### Films with (010) faces: density of states near the Fermi level and mean nearest-neighbour distance

We collect here the density of states near the Fermi level and mean nearest-neighbour distance of 15 films with (010) faces. PBEsol calculations in VASP provide every value.

```
crystal          crystal structure                    film  DOS within 0.2 eV of the Fermi level (states/eV per atom)  mean nearest-neighbour distance (Å)
Zr3Hf2N5(010)                 Immm                   4.5 Å                                                       0.48                                2.201
Hf3C2N(010)                   Immm                   9.1 Å                                                       0.16                                2.218
CoNiSi2(010)                Pmn2_1                   5.2 Å                                                       0.97                                2.260
Fe3Ni2(010)                   Fmmm                   3.8 Å                                                       1.15                                2.364
Ni3Te2(010)                 P2_1/m                   3.7 Å                                                       0.84                                2.372
Al3Ni2Cu(010)                 Cmmm                   6.1 Å                                                       0.48                                2.459
CoCu3Ag(010)                  Imm2                   7.2 Å                                                       0.91                                2.492
Ta2AsP(010)                   Imm2                   8.5 Å                                                       0.66                                2.512
FeSb2(010)                    Pnnm                   9.7 Å                                                       0.74                                2.523
TaWSi(010)                       –  9 Å, Ta at the surface                                                       0.88                                2.534
Zr2NiPt(010)                  Amm2                   8.4 Å                                                       0.79                                2.638
AgAuPt2(010)                  C2/m                   5.6 Å                                                       0.86                                2.699
TaW(010)                      Cmmm                   6.9 Å                                                       0.86                                2.733
NaLaZn2Ag2(010)                 Cm                   4.7 Å                                                       0.65                                2.749
Ca2GaAg(010)                  Amm2                   8.2 Å                                                       0.86                                2.852
```

Hf3C2N(010) has the lowest density of states near the Fermi level of the set and Fe3Ni2(010) the highest, with 0.16 states/eV per atom and 1.15 states/eV per atom. Across the table, the mean nearest-neighbour distance and the density of states near the Fermi level appear unrelated.